Below are 13 films with (001) faces with their surface energy and electron affinity. All values were calculated with PBE using VASP.

| crystal | crystal structure | film | surface energy (J/m²) | electron affinity (eV) |
|---|---|---|---|---|
| ZrTiO4(001) | P2_1 | 10.3 Å | 2.1 | 1.7 |
| LiH(001) | rock salt | 16.1 Å | 0.3 | 1.7 |
| Sc2AlN3(001) | Immm | 9.2 Å | 2.5 | 2.4 |
| SrLaI4(001) | C2/c | 6.2 Å | 0.2 | 2.6 |
| CaSe(001) | rock salt | 11.8 Å | 0.4 | 2.6 |
| Li2CrO3(001) | C2/c | 4.7 Å | 0.9 | 2.7 |
| MgF2(001) | Pa-3 | 10.0 Å | 0.8 | 2.8 |
| MgSiO3(001) | Pnma | 9.7 Å | 1.3 | 3.3 |
| LuNbO4(001) | P2/c | 5.2 Å | 0.8 | 3.5 |
| HfO2(001) | Pbca | 15.3 Å | 1.6 | 3.5 |
| Ti5Te4(001) | I4/m | 3.7 Å | 0.9 | 3.9 |
| Ta3N5(001) | Cmcm | 5.2 Å | 1.8 | 4.4 |
| GaInO3(001) | C2/m | 17.9 Å | 1.3 | 6.0 |

Sorting by surface energy doesn't bring the electron affinity into any clear order here. Sc2AlN3(001) comes out on top for surface energy with 2.5 J/m², while SrLaI4(001) sits at the bottom with 0.2 J/m².